## Change in volume per atom and distance to the site's neighbours of point defects in crystals that contain tellurium: calculated values

The table lists the change in volume per atom and distance to the site's neighbours of 9 point defects in crystals that contain tellurium. I calculated all values with PET-MAD-S 1.6 in UPET 0.3.1.

<table>
<tr><th>crystal</th><th>crystal structure</th><th>defect</th><th>change in volume (%)</th><th>mean distance to neighbours (Å)</th></tr>
<tr><td>In2Hg5Te8</td><td>I-4m2</td><td>Ga-doped, cell of 30 atoms</td><td>-1.073</td><td>2.6751</td></tr>
<tr><td>InTe</td><td>I4/mmm</td><td>12.5% P, +1% biaxial strain in the (001) plane</td><td>-2.687</td><td>2.8735</td></tr>
<tr><td>ZnCd2Hg3Te3S3</td><td>Cm</td><td>Se-doped, cell of 36 atoms</td><td>0.691</td><td>2.4449</td></tr>
<tr><td>MgHgTe2</td><td>R3m</td><td>Ag-doped, cell of 28 atoms</td><td>-0.765</td><td>2.7750</td></tr>
<tr><td>Mg2Cd3Te5</td><td>R3m</td><td>Li-doped, cell of 30 atoms</td><td>-0.786</td><td>2.7486</td></tr>
<tr><td>Zn6Te5S</td><td>Cm</td><td>Ga-doped, cell of 36 atoms</td><td>0.526</td><td>2.6603</td></tr>
<tr><td>Cs2TeI6</td><td>Fm-3m</td><td>Se-doped, cell of 36 atoms</td><td>-1.392</td><td>2.8417</td></tr>
<tr><td>Cd2TeSe</td><td>R3m</td><td>In-doped, cell of 28 atoms</td><td>0.355</td><td>2.7530</td></tr>
<tr><td>CdTe</td><td>C2</td><td>Al-doped, −1.5% biaxial strain in the (10-10) plane, cell of 24 atoms</td><td>-1.236</td><td>2.6968</td></tr>
</table>

Where the distance to the site's neighbours is larger, the change in volume per atom is mostly smaller. Against this trend, Ag-doped MgHgTe2 has a change in volume per atom of -0.765 %, which is larger than the -1.236 % of Al-doped CdTe, although its distance to the site's neighbours of 2.7750 Å is larger than the 2.6968 Å of Al-doped CdTe. Crystals that contain mercury (3 of them) average 2.6317 Å in distance to the site's neighbours, while the others average 2.7623 Å. At the top of the distance to the site's neighbours range is InTe with 12.5% P with 2.8735 Å, and at the bottom is Se-doped ZnCd2Hg3Te3S3 with 2.4449 Å. The distance to the site's neighbours hardly differs between Ga-doped In2Hg5Te8 (2.6751 Å) and Ga-doped Zn6Te5S (2.6603 Å), while the change in volume per atom does: -1.073 % against 0.526 %.